### Crystals of space group Pbcm: maximum atomic spin moment, formation energy and volume per atom

We calculated the maximum atomic spin moment, formation energy and volume per atom of 15 crystals of space group Pbcm. The method was PBE+U, and the program was VASP 6.6.1. The mean atomic mass is not a calculated result. It follows directly from the chemical formula.

```
crystal,max. spin moment of an atom (μB),formation energy (eV/atom),mean atomic mass (u),volume per atom (Å³)
RbVO3,0.0,-2.42,36.9,18.64
VTlO3,0.0,-2.02,60.7,18.12
NaYVO4,1.0,-2.96,32.4,12.57
KYVO4,1.0,-2.97,34.7,13.70
KYCrO4,2.1,-2.72,34.9,13.43
RbLaCrO4,2.1,-2.67,48.6,14.85
NaYCrO4,2.1,-2.71,32.6,12.35
CsYCrO4,2.1,-2.66,48.3,15.57
LuMnAgO4,3.4,-2.24,57.4,13.01
EuLuGa2,6.8,-0.43,116.6,23.89
EuCrSb3,6.8,-0.37,113.8,26.11
EuCrPb3,6.8,0.08,165.1,29.54
GdTiSb3,6.9,-0.67,114.1,25.39
GdPd2Sn3,7.0,-0.64,121.0,22.55
Gd3Al2Pt2,7.0,-0.91,130.8,22.71
```

The formation energy of EuCrPb3 is the highest in this set, at 0.08 eV/atom. At the other end, KYVO4 has a formation energy of −2.97 eV/atom. In this table, formation energy and mean atomic mass mostly rise together. A few crystals may depart from this. An example against the trend is EuCrSb3. Its formation energy of −0.37 eV/atom exceeds the −0.91 eV/atom of Gd3Al2Pt2. Its mean atomic mass of 113.8 u is nonetheless lower than that of Gd3Al2Pt2, which is 130.8 u. Of the crystals listed, 9 contain oxygen. These have a mean formation energy of −2.60 eV/atom, compared with −0.49 eV/atom for the remainder. Whether every crystal listed here can be made is not shown by these calculations. Some are known only on paper.